Here we look at 8 crystals that contain iridium. For each one, the density, Poisson's ratio and mean nearest-neighbour distance were calculated with r2SCAN, using the unnamed code.

| crystal | density (g/cm³) | Poisson's ratio | mean nearest-neighbour distance (Å) |
|---|---|---|---|
| PtRhIr2 (I4/mmm) | 19.77 | 0.28 | 2.72 |
| AlCuIr2 (P3m1) | 14.50 | 0.28 | 2.59 |
| PtIrW2 (Pmm2) | 20.85 | 0.26 | 2.74 |
| Cu2RhIr (P3m1) | 13.50 | 0.31 | 2.58 |
| PtIr3 (Cu3Au type) | 22.16 | 0.28 | 2.73 |
| Ni2Ir7 (P-31m) | 19.96 | 0.27 | 2.63 |
| NbIr3 (Cu3Au type) | 18.75 | 0.23 | 2.76 |
| IrGe (C2/m) | 13.72 | 0.30 | 2.50 |

Of the crystals in the table, Cu2RhIr has the highest Poisson's ratio, at 0.31, and NbIr3 has the lowest, at 0.23. Broadly speaking, where the Poisson's ratio is higher, the mean nearest-neighbour distance is smaller. Compare PtIr3 with Ni2Ir7. Although PtIr3 has the higher Poisson's ratio of the two (0.28 and 0.27), its mean nearest-neighbour distance of 2.73 Å is larger than the 2.63 Å of Ni2Ir7.